For 10 crystals of 5 elements, the band gaps were calculated with VASP 6.6.1 at the PBE0 level. The results are given in the table. All structures had been relaxed previously, using r2SCAN. The mean atomic mass is not a result of the calculations but follows directly from the chemical formula.

| crystal | structure | mean atomic mass (u) | band gap (eV) |
|---|---|---|---|
| LiLaHfTiO6 | F-43m | 47 | 4.7 |
| KLaHfTiO6 | F-43m | 50 | 4.6 |
| CaZrTiPbO6 | I-4 | 48 | 4.6 |
| BaSrHfTiO6 | Pmmm | 55 | 4.6 |
| Ta2NbTl3B2O12 | Amm2 | 64 | 3.7 |
| AlGa3InAs3P2 | Cm | 64 | 2.5 |
| Al3GaIn2As3P3 | Cm | 58 | 2.3 |
| Al3GaSbAs2P | Pm | 57 | 2.0 |
| LaAg2SbSe2O2 | P4mm | 83 | 1.3 |
| Al2Ga6In4Sb9As3 | Cm | 94 | 1.2 |

The largest band gap in the table is found for LiLaHfTiO6 (4.7 eV), and the smallest for Al2Ga6In4Sb9As3 (1.2 eV). A tendency is observed for the band gap to be smaller where the mean atomic mass is higher. Not every pair fits. For Ta2NbTl3B2O12 the mean atomic mass is 64 u and the band gap is 3.7 eV. For Al3GaSbAs2P they are 57 u and 2.0 eV. The band gap of Ta2NbTl3B2O12 is larger, although its mean atomic mass is higher.